The mean nearest-neighbour distance, density and formation energy of crystals that contain gallium

The following table holds results for 15 crystals that contain gallium, namely their mean nearest-neighbour distance, density and formation energy. These were computed with SevenNet-0 in SevenNet. The mean atomic mass in the table is not a result of the calculations. It follows directly from the chemical formula.

```
crystal     structure  mean atomic mass (u)  mean nearest-neighbour distance (Å)  density (g/cm³)  formation energy (eV/atom)
ZnAlGaO4         Imma                 32.30                               1.9559              5.2                     -2.2272
MgGaInO4          R3m                 38.98                               2.0089              5.4                     -2.0425
Ga3InO6            Pc                 42.00                               1.9862              6.7                     -1.7264
GaInO3             Cm                 46.51                               1.9649              6.1                     -1.6583
MgGa2N2F2       F-43m                 32.82                               1.9747              4.3                     -1.1726
AlGa2As3           Cm                 65.20                               2.4815              4.6                     -0.4035
Ga2AsP           Ima2                 61.34                               2.4060              4.6                     -0.3893
Zr3Ga      Cu3Au type                 85.85                               3.0844              6.9                     -0.3200
GaInAsP    I2_12_12_1                 72.61                               2.4698              4.9                     -0.2947
GaInN2             Pm                 53.14                               2.0259              6.4                     -0.1670
GaIn4Sb5         Imm2                113.78                               2.8059              5.4                     -0.1178
GaCu3        P6_3/mmc                 65.09                               2.5972              8.6                     -0.0952
MgGaCd          I-4m2                 68.81                               2.8847              4.8                      0.0706
GaSi        rock salt                 48.90                               2.6010              4.6                      0.1430
GaInBN3          I4mm                 39.56                               1.8426              6.3                      0.3201
```

The values in the table do not show any clear tendency linking the density with the mean atomic mass. The two ends of the density column are GaCu3, whose value of 8.6 g/cm³ is the highest, and MgGa2N2F2, whose value of 4.3 g/cm³ is the lowest.